In the unnamed code, with PBE, the maximum atomic spin moment, formation energy and mean nearest-neighbour distance were calculated for 9 crystals of space group P3m1 that contain nickel, and the table reports the results.

```
crystal,max. spin moment of an atom (μB),formation energy (eV/atom),mean nearest-neighbour distance (Å)
V3Co2NiSi3,0.339,-0.30,2.3365
Al7Co4Ni3,1.415,-0.13,2.4476
FeCo6Ni5,2.497,-0.01,2.4687
CoNiPt,1.905,0.00,2.5218
Co6Ni5Cu,1.723,0.00,2.4668
MnCo6Ni5,1.727,0.01,2.4601
Co6Ni5Rh,1.761,0.03,2.4722
FeCoNi,2.521,0.03,2.5005
Ni2Au4Pd3Sb3,0.697,0.08,2.5942
```

- Where the mean nearest-neighbour distance is larger, the formation energy is usually higher too.
- The tendency does not hold for FeCo6Ni5 and MnCo6Ni5. Of the two, FeCo6Ni5 has the larger mean nearest-neighbour distance (2.4687 Å against 2.4601 Å), while its formation energy is lower: -0.01 eV/atom against 0.01 eV/atom.
- Another exception is CoNiPt compared with Co6Ni5Rh. Although the mean nearest-neighbour distance of CoNiPt is larger (2.5218 Å versus 2.4722 Å), its formation energy (0.00 eV/atom) is lower than that of Co6Ni5Rh (0.03 eV/atom).
- Among these crystals, Ni2Au4Pd3Sb3 has the highest formation energy, at 0.08 eV/atom, while V3Co2NiSi3 has the lowest, at -0.30 eV/atom.